For 13 crystals of space group P4/mmm, the table gives the maximum zone-centre phonon frequency without LO shift, density and minimum optical phonon frequency as calculated with MACE-MPA-0+D3(BJ) in MACE. The mean atomic mass is not a calculated result. It follows from the formula.

```
crystal     mean atomic mass (u)  max. phonon at Γ, no LO shift (cm⁻¹)  density (g/cm³)  min. optical phonon at Γ (cm⁻¹)
Cs2BaPbBr6                   109                                   176             3.97                            -34.0
Ca2ZrTiO6                     32                                   834             4.05                           -192.8
CsRbPb2I6                    139                                   130             4.61                            -33.6
Ca2ZrPbO6                     47                                   797             5.39                           -239.3
LaScAl2O6                     33                                   880             5.46                           -249.7
SrTi2SnO6                     40                                   760             5.47                           -163.1
Ba2Ti3SnO9                    45                                   695             5.97                           -176.1
Ba2ZrTiO6                     51                                   718             6.05                           -280.9
Ba2Ti3PbO9                    51                                   706             6.71                           -177.9
TiPbSO2                       64                                   359             6.97                           -270.0
TiPbSeO2                      73                                   346             7.51                           -317.4
TiPbTeO2                      83                                   316             7.63                           -441.2
LuAl2BiO6                     53                                   789             8.68                           -257.3
```

As a rule, where the minimum optical phonon frequency is higher, the density is lower. Compare SrTi2SnO6 with Ca2ZrTiO6: SrTi2SnO6 has the higher minimum optical phonon frequency, -163.1 cm⁻¹ against -192.8 cm⁻¹, while its density of 5.47 g/cm³ is higher than the 4.05 g/cm³ of Ca2ZrTiO6. A further case is Ba2Ti3SnO9, which has a higher minimum optical phonon frequency than Ca2ZrPbO6 (-176.1 cm⁻¹ and -239.3 cm⁻¹) but a density that is higher than the one for Ca2ZrPbO6 (5.97 g/cm³ versus 5.39 g/cm³). Going down a group in the series TiPbSO2 -270.0 cm⁻¹, TiPbSeO2 -317.4 cm⁻¹, TiPbTeO2 -441.2 cm⁻¹, the minimum optical phonon frequency decreases at every step. A negative value in this table stands for an imaginary phonon frequency, which means the structure is not stable in this form. The calculations do not establish that each crystal can be made, and a few of them exist only on paper.